Calculations with PBE in VASP 6.6.1 supplied the formation energy and mean nearest-neighbour distance of the 11 crystals of three elements shown in the table.

<table>
<tr><th>crystal</th><th>formation energy (eV/atom)</th><th>mean nearest-neighbour distance (Å)</th></tr>
<tr><td>GeSb2Te4 (R-3m)</td><td>0.0072</td><td>3.0216</td></tr>
<tr><td>K8SbP5 (Amm2)</td><td>−0.3773</td><td>2.9406</td></tr>
<tr><td>Na3Ag2Cl5 (R-3m)</td><td>−1.2736</td><td>2.8224</td></tr>
<tr><td>GaIn2Sb3 (Cc)</td><td>−0.1190</td><td>2.7497</td></tr>
<tr><td>MgZnTe2 (Pmn2_1)</td><td>−0.6530</td><td>2.7137</td></tr>
<tr><td>Zr2HfS3 (R32)</td><td>−1.6023</td><td>2.6256</td></tr>
<tr><td>Ni5PdSn2 (Pmm2)</td><td>−0.2080</td><td>2.5925</td></tr>
<tr><td>ZrTaSi2 (Pmn2_1)</td><td>−0.6704</td><td>2.5520</td></tr>
<tr><td>Ga3InAs4 (Cm)</td><td>−0.2905</td><td>2.5075</td></tr>
<tr><td>LiZn3B (P6/mmm)</td><td>0.2343</td><td>2.3356</td></tr>
<tr><td>CuGeP2 (I-42d)</td><td>−0.0536</td><td>2.2943</td></tr>
</table>

Knowing the formation energy of one of these crystals gives little indication of its mean nearest-neighbour distance. The mean nearest-neighbour distance ranges from 2.2943 Å for CuGeP2 to 3.0216 Å for GeSb2Te4.